The table below lists the maximum shift of a host atom, defect formation energy and outward shift of the neighbours of 17 point defects in crystals that contain tantalum. All values were calculated with r2SCAN in VASP 6.6.1.

\begin{tabular}{lrrrrr}
\hline
crystal & crystal structure & defect & max. shift of a host atom (Å) & defect formation energy (eV) & mean outward shift of neighbours (Å) \\
\hline
TaNb5As6 & P-6m2 & Nb vacancy (site 2 of 3), cell of 35 atoms & 0.052 & 4.013 & -0.019 \\
Li2TaNbO6 & R3 & Li-on-Ta antisite, cell of 40 atoms & 0.160 & 13.015 & 0.077 \\
TiTaWN3 & P3m1 & W-on-Ti antisite, cell of 24 atoms & 0.033 & 2.629 & -0.015 \\
TaSi4C5 & P3m1 & Si vacancy (site 2 of 4), cell of 39 atoms & 0.192 & 5.347 & 0.191 \\
Ta3WN4 & P-6m2 & Ta-on-W antisite, cell of 32 atoms & 0.016 & -2.843 & 0.002 \\
TaNbW5Mo & R3m & W-on-Ta antisite, cell of 32 atoms & 0.022 & 0.204 & -0.021 \\
TaNb3P4 & C2 & P-on-Ta antisite, cell of 32 atoms & 0.049 & 4.657 & 0.016 \\
SrTaO3 & cubic perovskite & Sr-on-Ta antisite, cell of 40 atoms & 0.153 & 1.538 & 0.153 \\
TaC & NiAs type & C vacancy, cell of 35 atoms & 0.072 & 1.564 & 0.068 \\
TaWMo2N4 & P2/m & W-on-Mo antisite (site 1 of 2), cell of 32 atoms & 0.023 & 0.590 & -0.017 \\
TiTaAl6 & P4/mmm & Ti vacancy, cell of 31 atoms & 0.113 & 2.879 & -0.010 \\
Ta4GaSe8 & F-43m & Se vacancy (4-fold site), cell of 25 atoms & 0.666 & 2.939 & -0.059 \\
TiTa2C3 & Immm & Ti-on-Ta antisite, cell of 30 atoms & 0.021 & -0.763 & -0.012 \\
KTaO3 & cubic perovskite & K vacancy, cell of 34 atoms & 0.030 & 4.944 & 0.028 \\
TaNbC2 & P-6 & Ta vacancy (site 1 of 3), cell of 35 atoms & 0.942 & 6.272 & 0.397 \\
Hf4TaC5 & I4/m & Ta-on-Hf antisite, cell of 30 atoms & 0.040 & 0.842 & -0.036 \\
TaNb3N4 & Pmm2 & Nb vacancy (site 3 of 3), cell of 31 atoms & 0.105 & 2.276 & 0.081 \\
\hline
\end{tabular}

Of all entries, the Li-on-Ta antisite in Li2TaNbO6 has the highest defect formation energy (13.015 eV) and the Ta-on-W antisite in Ta3WN4 has the lowest defect formation energy (-2.843 eV). Looking down the table, you will see that a higher defect formation energy mostly comes with a larger maximum shift of a host atom, although not in every case. A case that breaks the pattern is the Sr-on-Ta antisite in SrTaO3. Its maximum shift of a host atom of 0.153 Å is larger than the 0.030 Å of the K vacancy in KTaO3, and yet its defect formation energy, at 1.538 eV, is lower than the 4.944 eV of the K vacancy in KTaO3.

These are neutral defects. Any atom added or removed is taken from or given to the pure element.